# Elastic constant C11 and net spin moment per atom of crystals that contain copper

The following 7 crystals that contain copper were calculated with PBE in the unnamed plane-wave code, and the table reports their elastic constant C11 and net spin moment per atom.

| crystal | C11 (GPa) | net moment per atom (μB) |
|---|---|---|
| NiCu3Pt2 (P-3m1) | 332 | 0.04 |
| CoCu (WC type) | 291 | 0.83 |
| MgCuO3 (R-3) | 247 | 0.20 |
| Al2CoCu (P4/mmm) | 210 | 0.12 |
| ZnCuO2 (P-4m2) | 180 | 0.22 |
| ZnCuO2 (P3m1) | 179 | 0.08 |
| TiCu (NiAs type) | 111 | 0.43 |

The elastic constant C11 is highest for NiCu3Pt2 and lowest for TiCu, with values of 332 GPa and 111 GPa respectively. Within this table, knowing the elastic constant C11 of a crystal gives little indication of its net spin moment per atom.